For 6 crystals that contain niobium we calculated the densities of states near the Fermi level with optB88-vdW in Quantum ESPRESSO, and the results are in the table below. We relaxed the structures with r2SCAN first and then ran the calculations on them. The mean atomic mass in the table comes straight from the formula, not from the calculations.

```
crystal     structure  DOS within 0.2 eV of the Fermi level (states/eV per atom)  mean atomic mass (u)
NbMo3C2N2          Pm                                                       0.26                 54.10
Nb3Pt           Pm-3n                                                       1.31                118.45
Hf2TaNbSi4       Pmmm                                                       0.47                 92.90
TiNb2MoN4        P3m1                                                       0.41                 48.21
Ta2Nb2CN3      I4/mmm                                                       0.47                 75.22
NbW2Si6          Fmmm                                                       0.28                 69.90
```

The highest density of states near the Fermi level in the table belongs to Nb3Pt (1.31 states/eV per atom), the lowest density of states near the Fermi level to NbMo3C2N2 (0.26 states/eV per atom). There is a rough trend that the mean atomic mass is higher where the density of states near the Fermi level is higher. TiNb2MoN4 and NbMo3C2N2 go the other way. Although the density of states near the Fermi level of TiNb2MoN4 (0.41 states/eV per atom) is higher than that of NbMo3C2N2 (0.26 states/eV per atom), the mean atomic mass of TiNb2MoN4 (48.21 u) is lower than that of NbMo3C2N2 (54.10 u).